The table lists effective electron mass, band gap, formation energy and Debye temperature for 14 crystals that contain magnesium, all computed with PBEsol in GPAW. Band gaps calculated with PBEsol are usually smaller than measured ones.

| crystal | structure | electron mass (mₑ) | band gap (eV) | formation energy (eV/atom) | elastic Debye temperature (K) |
|---|---|---|---|---|---|
| MgZnGe2O6 | R3 | 0.3 | 2.906 | -1.949 | 598.4 |
| MgHfZnSnO6 | R3 | 0.3 | 3.097 | -2.406 | 510.3 |
| MgNiF4 | Cmmm | 2.1 | 1.263 | -2.558 | 492.1 |
| KMgP | P4/nmm | 0.2 | 1.760 | -0.666 | 362.0 |
| MgZn2SeS2 | P3m1 | 0.2 | 1.729 | -0.955 | 302.4 |
| Na2Mg2SbP | P4mm | 0.2 | 0.823 | -0.540 | 300.1 |
| Mg2InCuS4 | I-42m | 0.2 | 1.135 | -0.961 | 298.4 |
| Mg6BiAs3 | Cm | 0.1 | 0.403 | -0.490 | 254.3 |
| MgZnSe2 | P6_3mc | 0.1 | 1.568 | -0.921 | 249.2 |
| Mg4TeSe3 | P3m1 | 0.2 | 1.613 | -1.104 | 217.3 |
| RbMgSb | P4/nmm | 0.3 | 1.086 | -0.588 | 195.8 |
| Mg3Ag2Se4 | P-43m | 0.1 | 0.694 | -0.763 | 193.0 |
| MgHg2S3 | I-4m2 | 0.1 | 0.526 | -0.619 | 191.1 |
| CaMgInAgSe4 | I-4 | 0.2 | 1.182 | -0.903 | 153.0 |

A larger band gap usually goes with a higher Debye temperature. CaMgInAgSe4 breaks the pattern relative to Mg6BiAs3, with a larger band gap (1.182 eV vs 0.403 eV) but a lower Debye temperature (153.0 K vs 254.3 K). Mg4TeSe3 and Na2Mg2SbP also break the trend: Mg4TeSe3 has the larger band gap (1.613 eV against 0.823 eV), yet its Debye temperature is lower (217.3 K against 300.1 K).